Values of elastic constant C33, density and Debye temperature for 12 crystals that contain carbon are given below. They were computed with the unnamed code using PBEsol.

| crystal | structure | C33 (GPa) | density (g/cm³) | elastic Debye temperature (K) |
|---|---|---|---|---|
| Si11C | P3m1 | 222.56 | 2.4 | 618.1 |
| Si14SnC | P-42m | 151.79 | 2.8 | 554.9 |
| Zr5Al2C3 | R-3m | 249.67 | 5.6 | 562.6 |
| V4SiC3 | P6_3/mmc | 425.94 | 5.6 | 823.9 |
| Nb3Al3C5 | P6_3/mmc | 351.59 | 5.7 | 766.7 |
| VMoC2 | R3m | 312.16 | 6.0 | 414.0 |
| VCrCN | P4/mmm | 638.67 | 6.4 | 833.8 |
| Zr3C2 | R-3c | 337.54 | 6.6 | 479.2 |
| ZrCoBC | P4/nmm | 442.00 | 6.9 | 669.3 |
| Zr3Mo3C2N4 | P-3m1 | 614.86 | 7.8 | 531.7 |
| HfNbCN | I4_1md | 594.70 | 10.9 | 611.5 |
| WMoC | P3m1 | 528.11 | 13.1 | 508.8 |

Crystals with a higher elastic constant C33 tend to have a higher density. One exception: elastic constant C33 is 638.67 GPa for VCrCN and 528.11 GPa for WMoC, while density is 6.4 g/cm³ for VCrCN and 13.1 g/cm³ for WMoC, so the density of VCrCN is lower despite its higher elastic constant C33. Likewise, V4SiC3 (elastic constant C33 425.94 GPa, density 5.6 g/cm³) and VMoC2 (elastic constant C33 312.16 GPa, density 6.0 g/cm³) do not follow the tendency: V4SiC3 has the higher elastic constant C33, but its density is lower. The 3 crystals that contain silicon have a mean density of 3.6 g/cm³. For the others, the mean is 7.7 g/cm³.